For 10 selenium vacancies I ran rVV10 calculations in the unnamed code to get the maximum shift of a host atom, outward shift of the neighbours and maximum gap near the Fermi level. The values are in the table.

```
crystal,crystal structure,defect,max. shift of a host atom (Å),mean outward shift of neighbours (Å),max. gap near the Fermi level (eV)
Mo2SeS3,Pm,"Se vacancy, cell of 35 atoms",0.12,-0.020,0.39
WMoSe4,Pmma,"Se vacancy (next to 1 Mo and 2 W), cell of 23 atoms",0.09,-0.073,0.46
Ga4TeSe3,P3m1,"Se vacancy (site 3 of 3), cell of 31 atoms",0.58,0.113,0.26
GeSe,Pnma,"Se vacancy, cell of 31 atoms",0.47,-0.440,0.57
WMoSe2S2,P3m1,"Se vacancy (site 3 of 4), cell of 35 atoms",0.04,-0.038,0.37
SnSe,Pnma,"Se vacancy, cell of 31 atoms",0.45,-0.373,0.36
Ge3SnSe3S,Pm,"Se vacancy (next to 1 Ge and 2 Sn), cell of 31 atoms",0.46,-0.402,0.69
WSe2,P6_3/mmc,"Se vacancy, cell of 23 atoms",0.11,-0.089,0.53
WMoSe3S,Pmn2_1,"Se vacancy (site 3 of 3), cell of 23 atoms",0.07,-0.058,0.31
GeBiSb3Se7,P3m1,"Se vacancy (site 5 of 7), cell of 35 atoms",0.38,-0.067,0.30
```

- The maximum gap near the Fermi level runs from 0.26 eV for the Se vacancy in Ga4TeSe3 up to 0.69 eV for the Se vacancy in Ge3SnSe3S.
- The outward shift of the neighbours and the maximum gap near the Fermi level tend to move in opposite directions in this table, although a few rows break the pattern.
- The Se vacancy in Mo2SeS3 and the Se vacancy in GeBiSb3Se7 do not fit the trend: outward shift of the neighbours -0.020 Å against -0.067 Å, yet maximum gap near the Fermi level 0.39 eV against 0.30 eV, so the maximum gap near the Fermi level of the Se vacancy in Mo2SeS3 is larger.
- The same kind of break shows up for the Se vacancy in WMoSe4 and the Se vacancy in SnSe. With -0.073 Å, the Se vacancy in WMoSe4 has a larger outward shift of the neighbours than the Se vacancy in SnSe with -0.373 Å, but the Se vacancy in WMoSe4 ends up with the larger maximum gap near the Fermi level, 0.46 eV versus 0.36 eV.